## The formation energy and density of crystals of space group R-3m as calculated

Here we gather the calculated formation energy and density of 7 crystals of space group R-3m. Every value was obtained with PBEsol using VASP 6.6.1.

| crystal | formation energy (eV/atom) | density (g/cm³) |
|---|---|---|
| FeCu | 0.16 | 8.873 |
| GaBi | 0.15 | 9.092 |
| Fe6CuSn4 | 0.10 | 8.826 |
| Cu4Au | 0.07 | 11.667 |
| CsPt2Se3 | -0.65 | 7.486 |
| Rb2Sn2O3 | -1.49 | 4.723 |
| Sc3Zn2GaO8 | -2.70 | 4.795 |

Of all the crystals in the table, Cu4Au has the highest density, at 11.667 g/cm³, whereas Rb2Sn2O3 has the lowest density, at 4.723 g/cm³. On the whole, the density and the formation energy rise together: where the density is higher, the formation energy is mostly higher too, with some exceptions. A counterexample is provided by Cu4Au, whose density of 11.667 g/cm³ is higher than the 8.873 g/cm³ of FeCu, while its formation energy (0.07 eV/atom) is nevertheless lower than the 0.16 eV/atom of FeCu. Grouping the table in two, the 3 crystals that contain copper reach a mean density of 9.789 g/cm³, and the other crystals one of 6.524 g/cm³.